For 10 crystals of space group Cmcm that contain oxygen, band gap, mean nearest-neighbour distance and maximum atomic spin moment were computed using PBE in VASP 6.6.1, and the results are collected below.

```
crystal	band gap (eV)	mean nearest-neighbour distance (Å)	max. spin moment of an atom (μB)
CuSeO4	0.00	1.7304	0.6
VCrO4	0.65	1.7651	2.7
Na2FeO4	0.60	1.8646	1.3
NbCrO4	1.01	1.8738	2.8
TaCrO4	1.27	1.8804	2.8
CrBiO4	0.00	1.9161	1.2
MgMn2O4	0.31	1.9465	3.5
LaTi2NbO7	0.00	1.9778	0.6
SrCoSO	0.00	2.2172	2.3
CoPbSO	0.00	2.2387	2.4
```

Going down the group, with one element exchanged at each step, the band gap rises every time: VCrO4 0.65 eV, NbCrO4 1.01 eV, TaCrO4 1.27 eV. The band gap mostly follows the maximum atomic spin moment: the larger the one, the larger the other, with some exceptions.

Not every pair fits. MgMn2O4 has 3.5 μB for the maximum atomic spin moment and VCrO4 has 2.7 μB, but the band gap of MgMn2O4 (0.31 eV) is smaller than that of VCrO4 (0.65 eV). Compare CoPbSO with Na2FeO4 as well. The maximum atomic spin moment of CoPbSO is larger (2.4 μB vs 1.3 μB), while the band gap of CoPbSO is smaller (0.00 eV vs 0.60 eV). The 4 crystals that contain chromium have a mean band gap of 0.73 eV. The others average 0.15 eV.